### Calculated work function and density of states near the Fermi level for films that contain titanium

For 8 films that contain titanium, I give the work function and density of states near the Fermi level below. These are calculated values, obtained with r2SCAN as implemented in GPAW 26.7.0. Before these calculations, all structures were relaxed with LDA.

| crystal | crystal structure | film | work function (eV) | DOS within 0.2 eV of the Fermi level (states/eV per atom) |
|---|---|---|---|---|
| TiAl2(001) | – | 12 Å, Al at the surface | 4.34 | 0.42 |
| TiRu(110) | CsCl type | 12.8 Å | 4.52 | 0.55 |
| YTi2Ga4(101) | I4/mmm | 4.2 Å | 4.46 | 1.44 |
| TiSiGe(010) | C2/c | 8.3 Å | 4.52 | 0.49 |
| TiAu4(110) | I4/m | 13.6 Å | 5.01 | 0.47 |
| TiS(11-20) | WC type | 11.2 Å | 3.49 | 0.59 |
| Ti2Al3Ge(001) | – | 12 Å, Ge at the surface | 3.84 | 0.47 |
| TiNbGa2(110) | Pmmm | 11.4 Å | 4.60 | 0.80 |

The work function does not follow the density of states near the Fermi level in any clear way here. I find the largest work function for TiAu4(110) (5.01 eV) and the smallest for TiS(11-20) (3.49 eV).